For 16 point defects in crystals that contain niobium, the change in volume per atom and distance to the site's neighbours were calculated with PBE, using the unnamed plane-wave code. The results are gathered in the table below.

```
crystal      crystal structure                      defect  change in volume (%)  mean distance to neighbours (Å)
NbFeO4                   I-4m2  Sn-doped, cell of 48 atoms                 1.641                            2.102
Hf2Nb3WN6                 P3m1                    8.33% Ta                 0.004                            2.193
NbMoN2                    Pmm2                     6.25% C                 0.172                            2.212
Ta2Nb3N5                 P-6m2                     6.67% O                 0.142                            2.261
ZrNbN2                   P-6m2   O-doped, cell of 36 atoms                 0.181                            2.298
YNbBe2SiGe                P3m1                      25% Sb                 2.947                            2.335
TiTa2NbC4                  R3m  Ag-doped, cell of 32 atoms                 1.792                            2.338
Zr2Hf2NbN5                 R3m   O-doped, cell of 40 atoms                 0.290                            2.373
NbCr2              cubic Laves  Ti-doped, cell of 24 atoms                 1.368                            2.530
Nb6AsP5                     C2  Zr-doped, cell of 60 atoms                 0.501                            2.606
TaNb3AsP3                   Cm  Ge-doped, cell of 24 atoms                 0.980                            2.609
Ta2NbGe6                  C222  Ti-doped, cell of 36 atoms                -0.185                            2.795
NbAs2                   I4/mmm                      20% Ti                -0.543                            2.805
Ti3NbSi2Ge2                 Pm  Ga-doped, cell of 32 atoms                 0.264                            2.848
TiNbAl6                   Cmmm                    4.17% Sn                 1.286                            2.904
HfNbAl6                   C2/m  Sn-doped, cell of 24 atoms                 1.539                            2.957
```

Of all the crystals listed, Sn-doped HfNbAl6 has the largest distance to the site's neighbours, at 2.957 Å. The smallest distance to the site's neighbours belongs to Sn-doped NbFeO4, at 2.102 Å. If we compare the change in volume per atom with the distance to the site's neighbours, no clear pattern appears in this set of crystals. Among the crystals, 5 contain nitrogen. Their mean distance to the site's neighbours is 2.267 Å, against 2.621 Å for the other crystals.